Results for sheets that contain hafnium: layer spacing, minimum direct gap, mean nearest-neighbour distance and ionisation energy

We look at 9 sheets that contain hafnium in this table. The layer spacing, minimum direct gap, mean nearest-neighbour distance and ionisation energy were calculated with r2SCAN+D3(BJ), using VASP.

| crystal | form | layer spacing (Å) | minimum direct gap (eV) | mean nearest-neighbour distance (Å) | ionisation energy (eV) |
|---|---|---|---|---|---|
| Hf4TiSnS12 | 2 layers | 5.890 | 0.82 | 2.5008 | 6.70 |
| HfS2 | 3 layers | 5.881 | 2.31 | 2.5353 | 6.68 |
| ZrHf4S10 | 2 layers | 5.887 | 1.54 | 2.5361 | 6.70 |
| ZrHfS4 | 2 layers | 5.882 | 1.47 | 2.5435 | 6.72 |
| HfSn3S8 | 2 layers | 5.975 | 1.62 | 2.5552 | 6.92 |
| Hf4Se3S5 | 2 layers | 6.073 | 1.22 | 2.5605 | 6.24 |
| ZrHf2Se2S4 | 2 layers | 6.011 | 1.25 | 2.5647 | 6.29 |
| ZrHf2TiSe8 | 2 layers | 6.169 | 0.47 | 2.6127 | 5.76 |
| HfSe2 | 3 layers | 6.222 | 1.77 | 2.6634 | 5.87 |

- The mean nearest-neighbour distance spans a range from 2.5008 Å for Hf4TiSnS12 to 2.6634 Å for HfSe2.
- Crystals with a larger mean nearest-neighbour distance tend to have a larger layer spacing as well.
- Take ZrHfS4 and Hf4TiSnS12. The mean nearest-neighbour distance of ZrHfS4 is larger, 2.5435 Å against 2.5008 Å. But its layer spacing is smaller, 5.882 Å against 5.890 Å.